**Crystals that contain chromium: net spin moment per atom, density and volume per atom**

This table gives the net spin moment per atom, density and volume per atom of 11 crystals that contain chromium as calculated with PBEsol in VASP. Unlike the other columns, the mean atomic mass needs no calculation. It is fixed by the chemical formula.

```
crystal              structure  net moment per atom (μB)  density (g/cm³)  volume per atom (Å³)  mean atomic mass (u)
Cr2CoRh                Heusler                       1.5            9.030                  12.2                  66.5
KCr2TlF6                 Fm-3m                       0.8            5.379                  14.2                  46.1
KCrH3         cubic perovskite                       0.8            2.749                  11.4                  18.8
CrAgO2                     R3m                       0.7            6.988                  11.4                  48.0
Cr2Co2SiGe               P-3m1                       0.7            7.795                  11.5                  53.8
CrCoSi                P6_3/mmc                       0.6            6.957                  11.1                  46.3
Cs2CrCl4                I4/mmm                       0.6            3.658                  29.8                  65.7
Ti2Cr2CuAgS8              Imm2                       0.4            4.239                  17.6                  44.8
CrNiO3                     R3c                       0.3            5.801                   9.1                  31.7
YCrGe3                P6_3/mmc                       0.3            6.838                  17.4                  71.8
CrBiO3                     R3c                       0.0            8.867                  11.6                  61.8
```

In these data the mean atomic mass does not follow the net spin moment per atom in any evident way.